Crystals of space group Pm: volume per atom and density

I calculated the volume per atom and density of 7 crystals of space group Pm with r2SCAN in the unnamed plane-wave code, and the table below lists the results. I did not calculate the mean atomic mass. It comes from the chemical formula alone.

```
crystal	mean atomic mass (u)	volume per atom (Å³)	density (g/cm³)
KNaH2S2	21.4	20.46	1.734
Si7GeC8	22.8	10.52	3.603
YScAl2In2N6	41.8	11.34	6.122
TaNb3P2N2	68.7	13.53	8.431
Pd7IrSi6Ge2	78.2	15.03	8.640
Ni3Pd3Sn2	91.6	14.36	10.590
Pt3RuSiGe3	116.5	15.66	12.354
```

The volume per atom ranges from 10.52 Å³ for Si7GeC8 to 20.46 Å³ for KNaH2S2. The density and the volume per atom appear unrelated here. Density equals mean atomic mass over volume per atom. In u and Å³ this ratio times 1.6605 is the density in g/cm³.